Calculated change in volume per atom and distance to the site's neighbours of point defects in crystals that contain nitrogen

This section treats 19 point defects in crystals that contain nitrogen. The table gives their change in volume per atom and distance to the site's neighbours, each computed with PET-OMat-S in UPET.

```
crystal     crystal structure                      defect  change in volume (%)  mean distance to neighbours (Å)
Zr2Hf3N5                 R-3m                      25% Sc                −0.549                            2.286
YSc4N5                   Immm  Pb-doped, cell of 30 atoms                 2.186                            2.452
Si3N4                  P6_3/m                    16.7% Pb                 9.457                            2.095
TiNb7N8                  Pmm2                    7.14% Ta                −0.108                            2.208
GaIn3N4                  P3m1                       25% C                 1.515                            2.213
YScInN3                 P-3m1   C-doped, cell of 36 atoms                 0.653                            2.318
Ti5C2N3                  C2/m   W-doped, cell of 30 atoms                 0.221                            2.160
Al2GaIn3N6                 Cm  Ge-doped, cell of 36 atoms                 0.487                            1.939
HfTiN                    Cmmm  Na-doped, cell of 24 atoms                 0.553                            2.312
Zr2CN                    R-3m                    7.14% Hf                −0.271                            2.304
ScInN2                   P2/m                      25% Si                −2.487                            2.188
InN                  wurtzite  Ga-doped, cell of 36 atoms                −1.628                            2.013
ZrSi2N4                    Pm                     12.5% O                −0.804                            1.634
Sc3In2N5                 R-3m  Sn-doped, cell of 30 atoms                 0.062                            2.268
GaAlN2                   P3m1                       25% O                 3.799                            1.969
HfN                 rock salt                    6.25% Mn                −0.361                            2.280
Si3Ge3N8                  P-6                    16.7% Sb                 2.727                            1.980
Nb2Ag2N3F3                 C2                      25% Co                −0.277                            2.204
Hf4CN3                   Cmmm                    6.25% Zr                 0.246                            2.310
```

Pb-doped YSc4N5 shows the largest distance to the site's neighbours in the table (2.452 Å), while ZrSi2N4 with 12.5% O shows the smallest (1.634 Å). Across the table, the distance to the site's neighbours and the change in volume per atom vary without a recognizable pattern.